# Values of distance to the site's neighbours and change in volume per atom for point defects in crystals that contain potassium

In the following table, 14 point defects in crystals that contain potassium are compared by their distance to the site's neighbours and change in volume per atom, as calculated with LDA in VASP 6.6.1.

| crystal | crystal structure | defect | mean distance to neighbours (Å) | change in volume (%) |
|---|---|---|---|---|
| RbKIBr | R3m | Te-doped, cell of 28 atoms | 3.47 | 1.48 |
| K2BrCl | R-3m | 14.3% Se | 3.19 | 1.30 |
| RbKCl2 | P4/mmm | Cu-doped, cell of 32 atoms | 2.88 | -1.08 |
| KLaTi2O6 | P4/mmm | Sr-doped, cell of 40 atoms | 2.76 | 0.28 |
| K2PtBr6 | Fm-3m | Te-doped, cell of 36 atoms | 2.70 | -0.52 |
| KMo3S3 | P6_3/m | 16.7% W | 2.60 | 0.30 |
| KScO2 | R-3m | Eu-doped, cell of 28 atoms | 2.52 | -1.26 |
| KNaH2 | P4/mmm | 25% Sr | 2.45 | -1.34 |
| K2PtS2 | Immm | Cu-doped, cell of 35 atoms | 2.30 | -0.37 |
| KCuF3 | cubic perovskite | 25% Au | 2.14 | 8.18 |
| K2TaNbO6 | P4/mmm | Zr-doped, cell of 40 atoms | 2.06 | 1.72 |
| KLiMnO2 | C2/m | Fe-doped, cell of 30 atoms | 1.99 | -1.00 |
| KNbO3 | P4mm | 16.7% W, +2.25% biaxial strain in the (001) plane | 1.95 | -0.46 |
| KWN2F | P4/mmm | O-doped, cell of 30 atoms | 1.88 | -0.26 |

At 3.47 Å, Te-doped RbKIBr has the largest distance to the site's neighbours in the table, and O-doped KWN2F, at 1.88 Å, has the smallest. Knowing the change in volume per atom of a crystal in this table gives little indication of its distance to the site's neighbours. Separating the 3 crystals that contain bromine from the rest gives mean distance to the site's neighbours values of 3.12 Å and 2.32 Å respectively.